For 9 crystals that contain gallium, the band gap and bulk modulus were calculated with LDA. The program used was CP2K. The table below shows the results.

| crystal | structure | band gap (eV) | bulk modulus (GPa) |
|---|---|---|---|
| Al3GaH12 | R-3m | 1.647 | 34.84 |
| GaP | wurtzite | 1.262 | 89.68 |
| GaInS3 | R32 | 0.297 | 91.68 |
| YGa3 | Cu3Au type | 0.000 | 80.93 |
| GaInSe3 | R32 | 0.000 | 72.97 |
| Al2GaSb3 | P3m1 | 0.606 | 56.44 |
| Al2GaSb2As | Cm | 0.799 | 61.50 |
| Ga2InSb3 | P3m1 | 0.000 | 51.66 |
| AlGaIn2N4 | P-42m | 0.907 | 169.99 |

There is no clear trend linking the band gap to the bulk modulus in this set of crystals. A band gap from LDA is usually smaller than the measured band gap of the same crystal.